# Data set on films that contain hydrogen: electron affinity and band gap

This section reports the electron affinity and band gap of 14 films that contain hydrogen. The values were calculated with VASP 6.6.1, using PBEsol.

```
crystal             crystal structure                     film  electron affinity (eV)  band gap (eV)
KNaH2(001)                          –  11 Å, Na at the surface                   1.608          2.756
LaAlH6(11-20)                    R-3m                    6.4 Å                   2.986          2.314
Rb2CaH4(001)                   I4/mmm                   21.9 Å                   1.035          2.984
KH(001)                             –   11 Å, K at the surface                   0.708          3.116
CsKH2(001)                          –  11 Å, Cs at the surface                   0.645          1.367
Cd2H2BrClO2(11-20)               P3m1                    9.2 Å                   4.213          2.603
BaH2(010)                        Pnma                   10.3 Å                   1.104          2.495
Sr2Ca2H7Cl(010)                     –  14 Å, Cl at the surface                   2.477          2.950
Sr4H7Cl(001)                        –  14 Å, Cl at the surface                   2.483          3.075
Li3Al3H2F10(110)                    –    9 Å, H at the surface                   1.992          5.539
GaHO2(010)                       Pnma                    4.5 Å                   5.731          2.702
Sr2MgH6(10-10)                      –    9 Å, H at the surface                   1.239          1.537
CsKMnH6(110)                    F-43m                    9.0 Å                   3.278          1.706
YbH2(110)                        Pnma                    4.4 Å                   1.456          2.917
```

The band gaps range from 1.367 eV for CsKH2(001) to 5.539 eV for Li3Al3H2F10(110). No tendency linking the band gap to the electron affinity could be identified from these data. For KNaH2(001) and GaHO2(010), the band gaps agree closely (2.756 eV and 2.702 eV), while the electron affinity is 1.608 eV for the first and 5.731 eV for the second.